Crystals that contain platinum: formation energy and density of states near the Fermi level

Each row of the table belongs to one of 15 crystals that contain platinum and shows its formation energy and density of states near the Fermi level, as CP2K calculates them with PBE.

```
crystal,structure,formation energy (eV/atom),DOS within 0.2 eV of the Fermi level (states/eV per atom)
AgPtRu4,P4/mmm,1.30,1.6
PtIr3,Pmmn,0.05,1.1
Pd3Pt2,Immm,-0.02,2.0
Ga4AgPt,P4/mmm,-0.10,0.4
CuPt,P3m1,-0.10,0.6
Pt4GeSn,P-6m2,-0.18,0.5
In2AuPtGe2,R-3m,-0.22,0.4
PdPtTe2Se2,Pm,-0.31,0.4
Pd3Pt3Si2,Pmmm,-0.35,0.3
Ti2Al5Pt,P2,-0.40,0.6
CoPtSi4,R-3m,-0.42,0.2
NiPtSiGe,Pmc2_1,-0.43,0.3
Al5CuPt2,Pm,-0.52,0.3
Pt2Ir2Si3Ge,Pm,-0.63,0.1
Al6CoPt3,P3m1,-0.84,0.3
```

- As a rule, the formation energy is higher where the density of states near the Fermi level is higher.
- Ti2Al5Pt runs against this tendency: its density of states near the Fermi level is higher than that of Ga4AgPt (0.6 states/eV per atom against 0.4 states/eV per atom), yet its formation energy is lower (-0.40 eV/atom against -0.10 eV/atom).
- Splitting the table, we find a mean formation energy of -0.59 eV/atom for the 3 crystals that contain aluminium and of -0.12 eV/atom for all others.
- Of all entries, AgPtRu4 has the highest formation energy, at 1.30 eV/atom, and Al6CoPt3 the lowest formation energy, at -0.84 eV/atom.

These calculations leave open whether every crystal here can be made. Some of them exist only on paper.